The table lists the bulk modulus and formation energy of 14 crystals that contain phosphorus, calculated with PBE in VASP.

| crystal | structure | bulk modulus (GPa) | formation energy (eV/atom) |
|---|---|---|---|
| Ga4SbP3 | P-43m | 65.46 | -0.29 |
| Ta2AsP | Imm2 | 189.94 | -0.73 |
| AlGaAsP | I2_12_12_1 | 71.70 | -0.46 |
| In2BAs2P | I-4m2 | 67.25 | 0.10 |
| AlIn3As3P | Pm | 55.64 | -0.30 |
| In3As2P | P3m1 | 51.59 | -0.23 |
| Al3AsP2 | Pmn2_1 | 77.33 | -0.58 |
| Al3InAs3P | Pmm2 | 65.58 | -0.44 |
| Ga2In3As2P3 | Imm2 | 59.71 | -0.27 |
| AlGa4P5 | Imm2 | 77.89 | -0.46 |
| In2AsP | P3m1 | 53.28 | -0.22 |
| TaNbAsP | Pc | 182.42 | -0.78 |
| In4SbP3 | Amm2 | 51.25 | -0.16 |
| Al6Sb3As2P | Cm | 57.92 | -0.29 |

As a rule, a higher bulk modulus goes with a lower formation energy in this table. Compare In2BAs2P and AlIn3As3P: the bulk modulus is 67.25 GPa against 55.64 GPa, the formation energy 0.10 eV/atom against -0.30 eV/atom, so In2BAs2P combines a higher bulk modulus with a formation energy that is higher. The formation energy ranges from -0.78 eV/atom for TaNbAsP to 0.10 eV/atom for In2BAs2P.